**Computed gap between filled and empty levels and maximum atomic spin moment for point defects in crystals that contain tantalum**

For 15 point defects in crystals that contain tantalum, the gap between filled and empty levels and maximum atomic spin moment were calculated with PBEsol using Quantum ESPRESSO 7.5, and the results are given in the table.

| crystal | crystal structure | defect | gap between filled and empty levels (eV) | max. spin moment of an atom (μB) |
|---|---|---|---|---|
| Mg2TaMoO6 | R3 | Mg-on-Ta antisite, cell of 40 atoms | 0.065 | 1.34 |
| K2TaNbO6 | P4/mmm | O interstitial, cell of 31 atoms | 0.365 | 1.27 |
| BaLi2Ta2O7 | I4/mmm | Ta vacancy, cell of 23 atoms | 0.000 | 0.98 |
| LaYTa2O8 | C2 | Ta vacancy (site 1 of 2), cell of 23 atoms | 0.000 | 0.96 |
| Li2TaSbO6 | R3 | Sb vacancy, cell of 39 atoms | 0.000 | 0.81 |
| Li2TaNbO6 | R3 | Li-on-Nb antisite, cell of 40 atoms | 0.000 | 0.74 |
| LiTaGeO5 | C2/c | Ta vacancy, cell of 31 atoms | 0.098 | 0.72 |
| Ta2NbVO10 | Pm | 5% N | 0.897 | 0.48 |
| YScTa2O8 | P2 | Sc-on-Ta antisite (site 2 of 2), cell of 24 atoms | 0.000 | 0.40 |
| Ta2O5 | Pbam | As-doped, cell of 28 atoms | 0.844 | 0.39 |
| Na2TaNbO6 | R-3 | Na-on-Ta antisite, cell of 40 atoms | 0.000 | 0.37 |
| LaTaO4 | P2_1/c | Ta vacancy, cell of 23 atoms | 0.824 | 0.26 |
| Ta3SbO10 | Pm | Ti-doped, cell of 28 atoms | 0.093 | 0.21 |
| ScTaSi2O8 | I-4m2 | Sb-doped, cell of 36 atoms | 0.080 | 0.13 |
| LaMg2TaO6 | R-3 | Ba-doped, cell of 40 atoms | 0.000 | 0.08 |

The maximum atomic spin moment is largest for the Mg-on-Ta antisite in Mg2TaMoO6 (1.34 μB) and smallest for Ba-doped LaMg2TaO6 (0.08 μB). For the crystals considered here, gap between filled and empty levels and maximum atomic spin moment vary largely independently of each other.